### Computed values of density and lattice parameter a for crystals of space group P3m1 that contain arsenic

Listed in the table are the density and lattice parameter a of 15 crystals of space group P3m1 that contain arsenic, computed with PBEsol+D3 using the GPAW code. The mean atomic mass was not obtained from the calculations but simply worked out from each formula.

| crystal | density (g/cm³) | mean atomic mass (u) | a (Å) |
|---|---|---|---|
| Al6AsP5 | 2.626 | 32.6 | 3.87 |
| Al2AsP | 3.099 | 40.0 | 3.92 |
| MgSiAs2 | 3.597 | 50.6 | 3.99 |
| Al2GaAs2P | 3.865 | 50.8 | 3.95 |
| Ga6AsP5 | 4.335 | 54.0 | 3.87 |
| Ga3AsP2 | 4.550 | 57.7 | 3.90 |
| Al2GaAs3 | 4.263 | 58.1 | 4.00 |
| Al3SbAs2 | 3.975 | 58.8 | 4.11 |
| Ga2AsP | 4.750 | 61.3 | 3.91 |
| MgGeAs2 | 4.184 | 61.7 | 4.09 |
| Al3Sb2As | 4.155 | 66.6 | 4.22 |
| Ga3AlAs4 | 4.912 | 67.0 | 3.99 |
| AlGaInAs3 | 4.988 | 72.7 | 4.07 |
| In2AsP | 5.331 | 83.9 | 4.19 |
| MgPbAs2 | 5.653 | 95.3 | 4.33 |

As a rule, though not without exceptions, the crystals whose density is higher also have a higher mean atomic mass. One exception is worth pointing out: Ga3AsP2 has a higher density than Al3Sb2As (4.550 g/cm³ against 4.155 g/cm³), but its mean atomic mass is lower, 57.7 u compared with 66.6 u. Even with heavier atoms, Al3Sb2As ends up less dense than Ga3AsP2. Its volume per atom is 26.6 Å³, compared with 21.0 Å³ for Ga3AsP2. As density is the ratio of mean atomic mass to volume per atom, the larger volume of Al3Sb2As explains the result. The density ranges from 2.626 g/cm³ for Al6AsP5 up to 5.653 g/cm³ for MgPbAs2.